UPET was used to calculate Young's modulus and bulk modulus at the PET-MAD-S 1.6 level for 10 crystals of four elements, and the table reports the values obtained.

| crystal | Young's modulus (GPa) | bulk modulus (GPa) |
|---|---|---|
| MgZnSnSe4 (I-4) | 44.69 | 31.8 |
| Ge4Te3SeS4 (R3m) | 32.83 | 33.6 |
| Cu2HgSiSe4 (I-4) | 61.23 | 62.2 |
| Al6SbAs3P2 (P3m1) | 97.39 | 68.6 |
| Si6Ge2Sn3C (P3) | 122.06 | 78.8 |
| WSiGe4O8 (P2/m) | 92.12 | 84.1 |
| Ca3Zr2HfN6 (C2/m) | 316.70 | 169.3 |
| ZrHfTiN3 (P2_1/m) | 344.55 | 223.1 |
| Hf2NbCN2 (Immm) | 347.88 | 223.3 |
| ZrHf2NbN4 (P-6m2) | 424.94 | 230.9 |

The data show a tendency for a higher bulk modulus to go with a higher Young's modulus. Ge4Te3SeS4 and MgZnSnSe4 deviate from this tendency. Ge4Te3SeS4 has the higher bulk modulus of the two (33.6 GPa against 31.8 GPa), yet its Young's modulus is lower than that of MgZnSnSe4 (32.83 GPa against 44.69 GPa). The largest value of bulk modulus is found for ZrHf2NbN4, the smallest for MgZnSnSe4. The two values are 230.9 GPa and 31.8 GPa.